For 12 crystals of space group R3m that contain sulfur, the table gives the density and minimum direct gap. These are calculated values, obtained with HSE06 in the unnamed code. Unlike the other columns, the mean atomic mass comes from the formula alone and needs no calculation. These results do not show that every listed crystal can be made. Several may exist only on paper.

```
crystal      density (g/cm³)  minimum direct gap (eV)  mean atomic mass (u)
CuGePS                  4.37                     0.65                    50
InAgSeS                 6.49                     0.66                    83
Zn2Cd3Te3S2             5.28                     0.80                    91
AgSbSeS                 6.26                     1.31                    85
AgAsSeS                 6.04                     1.41                    73
ZnGaAsS                 4.66                     1.83                    61
MgGaInS4                3.71                     1.84                    48
CdS                     4.71                     2.14                    72
Zn2Cd2SeS3              4.69                     2.17                    66
ScAgSeS                 5.26                     2.73                    66
ZnAlPS                  3.19                     3.08                    39
ZnS                     4.05                     3.32                    49
```

Of all entries, InAgSeS has the highest density (6.49 g/cm³) and ZnAlPS has the lowest density (3.19 g/cm³). As a rough rule in this set, the higher the mean atomic mass, the higher the density, with some pairs breaking the pattern. There are exceptions, Zn2Cd3Te3S2 among them. Its mean atomic mass (91 u) is higher than that of InAgSeS (83 u), while its density (5.28 g/cm³) is lower than that of InAgSeS (6.49 g/cm³). Why is Zn2Cd3Te3S2 less dense than InAgSeS despite its heavier atoms? Its atoms occupy more space, 28.8 Å³ compared with 21.4 Å³, and density is just mean atomic mass over volume per atom.